Results for crystals of two elements: mean nearest-neighbour distance, density and density of states near the Fermi level

Using Quantum ESPRESSO 7.5 at the WC level, we calculated the mean nearest-neighbour distance, density and density of states near the Fermi level of 7 crystals of two elements. The results are tabulated below. The calculations do not produce the mean atomic mass, which is determined by the formula of each crystal.

```
crystal    structure  mean atomic mass (u)  mean nearest-neighbour distance (Å)  density (g/cm³)  DOS within 0.2 eV of the Fermi level (states/eV per atom)
LuIn3     Cu3Au type                 129.9                               3.2043            9.269                                                        0.4
AuSn       NiAs type                 157.8                               2.8190           11.593                                                        0.3
PtSn2       fluorite                 144.2                               2.8058           10.559                                                        0.4
Si3Bi          Im-3m                  73.3                               2.7409            5.912                                                        0.5
Pt3Ir         P4/mmm                 194.4                               2.7293           21.666                                                        1.6
ZrZn2    cubic Laves                  74.0                               2.7199            7.660                                                        1.2
MnAl       CsCl type                  41.0                               2.5258            5.483                                                        1.0
```

Crystals with a larger mean nearest-neighbour distance generally have a lower density of states near the Fermi level, although the trend is not without exceptions. Pt3Ir and MnAl go against this tendency. Pt3Ir has the larger mean nearest-neighbour distance (2.7293 Å against 2.5258 Å), yet its density of states near the Fermi level is higher (1.6 states/eV per atom against 1.0 states/eV per atom). The mean nearest-neighbour distance ranges from 2.5258 Å for MnAl to 3.2043 Å for LuIn3.